## Status of the density and mean nearest-neighbour distance calculations for crystals that contain oxygen

The table below lists the density and mean nearest-neighbour distance I have calculated so far for 14 crystals that contain oxygen, using GFN1-xTB in tblite. The mean atomic mass column is taken from the formulas and not from any of the runs.

```
crystal    structure  density (g/cm³)  mean atomic mass (u)  mean nearest-neighbour distance (Å)
Ti4C3O          Cmmm              5.2                  30.4                                2.129
Ga2SiO5         Pnma              4.2                  30.9                                1.724
V4C3O           Cmmm              6.1                  32.0                                2.055
MgGa2O4          R3m              5.0                  32.5                                1.947
MgGa2O4       spinel              4.9                  32.5                                2.008
ScGa3O6          R-3              5.7                  35.0                                1.887
ScGa3O6          R32              5.7                  35.0                                1.886
Ga2O3           Ia-3              5.8                  37.5                                1.949
MgGa4CdO8      F-43m              5.6                  38.8                                2.048
Ga3O4          Fd-3m              5.5                  39.0                                2.007
Ga3InO6          R32              6.3                  42.0                                1.952
RuO2            Pa-3              7.6                  44.4                                2.000
HfGa4O8         C2/m              6.1                  45.0                                1.871
Ga2CdO4       spinel              6.1                  45.1                                2.078
```

Ti4C3O comes out with the largest mean nearest-neighbour distance in the table, 2.129 Å, while the smallest mean nearest-neighbour distance, 1.724 Å, belongs to Ga2SiO5. The values of density do not follow the mean nearest-neighbour distance in any obvious way. Although MgGa2O4 (spinel) (2.008 Å) and RuO2 (2.000 Å) are nearly equal in mean nearest-neighbour distance, they differ clearly in density, with 4.9 g/cm³ and 7.6 g/cm³ respectively.